# Screening results: maximum zone-centre phonon frequency without LO shift and volume per atom for crystals that contain cadmium

We ran PBEsol calculations in VASP for 15 crystals that contain cadmium. The table gives the resulting maximum zone-centre phonon frequency without LO shift and volume per atom for each of them.

| crystal | structure | max. phonon at Γ, no LO shift (cm⁻¹) | volume per atom (Å³) |
|---|---|---|---|
| Cd2PbSeS2 | P3m1 | 256.16 | 28.57 |
| LiCdAu6 | P4/mmm | 324.31 | 16.69 |
| Cd3Te2Se | Imm2 | 180.66 | 32.11 |
| MgCdC2O6 | R-3 | 1421.62 | 10.30 |
| Cd2TeSe | P3m1 | 175.82 | 31.17 |
| Cd5Te4Se | I-4m2 | 170.68 | 32.96 |
| ZnCd3Se2S2 | P3m1 | 313.90 | 25.03 |
| Mg2Zn2CdO5 | Imm2 | 590.61 | 12.66 |
| MgZn2CdO4 | R3m | 595.78 | 12.84 |
| CdAu2SiS4 | I-42m | 471.87 | 21.32 |
| Zn3CdTe4 | P-43m | 176.78 | 29.48 |
| KCd4P3 | R-3m | 268.48 | 23.78 |
| Li2CdSiO4 | C2/m | 680.19 | 9.66 |
| Cd5Te4Se | I-4 | 175.62 | 32.93 |
| Li2CdSnS4 | I-42m | 386.73 | 22.23 |

- Among these crystals, Cd5Te4Se (I-4m2) has the largest volume per atom, at 32.96 Å³, while Li2CdSiO4 has the smallest volume per atom, at 9.66 Å³.
- Crystals with a higher maximum zone-centre phonon frequency without LO shift mostly have a smaller volume per atom, though the trend is not strict.
- An exception to this trend shows up with Cd3Te2Se and Cd2TeSe. Although Cd3Te2Se has the higher maximum zone-centre phonon frequency without LO shift of the two (180.66 cm⁻¹ against 175.82 cm⁻¹), its volume per atom is larger, at 32.11 Å³ against 31.17 Å³.
- Averaged over the 4 crystals that contain oxygen, the volume per atom is 11.37 Å³. For the others it is 26.93 Å³.